**Table of formation energy, mean nearest-neighbour distance and band gap for crystals that contain tellurium**

Here we compare 12 crystals that contain tellurium. We calculate their formation energy, mean nearest-neighbour distance and band gap with r2SCAN, using the unnamed code. The mean atomic mass does not come from the calculations. It follows from the formula.

```
crystal               formation energy (eV/atom)  mean nearest-neighbour distance (Å)  band gap (eV)  mean atomic mass (u)
Cu2HgSiTeSeS2 (Cm)                        −0.353                                 2.32           0.50                    78
Cu2HgGeTeSeS2 (Cm)                        −0.280                                 2.38           0.17                    84
Ag2GeTeS2 (Imm2)                          −0.241                                 2.39           0.40                    80
Li8Te3O (Pm-3m)                           −1.205                                 2.42           1.98                    38
Cu2HgSnTeSeS2 (Cm)                        −0.306                                 2.42           0.00                    90
Cd2Cu4Si2Te3Se5 (Cm)                      −0.275                                 2.44           0.00                    82
Al2Ga2GeSb2Te (C2)                        −0.248                                 2.54           0.98                    80
MgZnTeSe (Cc)                             −0.960                                 2.55           2.37                    74
ZnTe (P6_3mc)                             −0.562                                 2.65           1.79                    96
AgInTe2 (R3m)                             −0.311                                 2.77           0.00                   119
HfTiTe2 (P-62m)                           −0.728                                 2.84           0.00                   120
CdPb3Te2Se2 (R3m)                         −0.562                                 3.07           0.85                   143
```

Of all entries, CdPb3Te2Se2 shows the largest mean nearest-neighbour distance (3.07 Å), while Cu2HgSiTeSeS2 shows the smallest mean nearest-neighbour distance (2.32 Å). The mean nearest-neighbour distance and the mean atomic mass mostly go up together in this table. The tendency fails for MgZnTeSe against Cu2HgGeTeSeS2: the mean nearest-neighbour distance of MgZnTeSe is larger (2.55 Å versus 2.38 Å), and still its mean atomic mass is lower (74 u versus 84 u). Going down the group in Cu2HgSiTeSeS2 2.32 Å, Cu2HgGeTeSeS2 2.38 Å, Cu2HgSnTeSeS2 2.42 Å, the mean nearest-neighbour distance increases every time. A similar mean nearest-neighbour distance does not guarantee a similar mean atomic mass: Li8Te3O and Cd2Cu4Si2Te3Se5 give 2.42 Å and 2.44 Å, but 38 u and 82 u.